### Computed ionisation energy and minimum direct gap of selected sheets that contain sulfur

Listed here are 10 sheets that contain sulfur together with their ionisation energy and minimum direct gap, each obtained from an HSE06@PBE calculation in GPAW 26.7.0. Before these calculations, the structures were relaxed with r2SCAN+D3(BJ).

| crystal | form | ionisation energy (eV) | minimum direct gap (eV) |
|---|---|---|---|
| InS | 3 layers | 6.45 | 1.96 |
| Sb2S3 | 2 layers | 5.84 | 2.11 |
| ZrHfS4 | single layer | 6.97 | 2.23 |
| WS2 | 3 layers | 5.38 | 2.26 |
| GeSnS4 | 2 layers | 6.53 | 2.52 |
| SnS2 | 3 layers | 7.31 | 2.61 |
| ZrS2 | 2 layers | 6.99 | 2.86 |
| HfS2 | 2 layers | 6.92 | 3.06 |
| SiS2 | 3 layers | 6.26 | 3.09 |
| GaS | turned 180°, S over a hollow | 6.42 | 3.19 |

No clear connection between the minimum direct gap and the ionisation energy can be seen among these crystals. The minimum direct gap is largest for GaS and smallest for InS, with values of 3.19 eV and 1.96 eV. With minimum direct gaps of 2.23 eV and 2.26 eV, ZrHfS4 and WS2 are almost alike in this respect, yet their ionisation energies of 6.97 eV and 5.38 eV are clearly apart.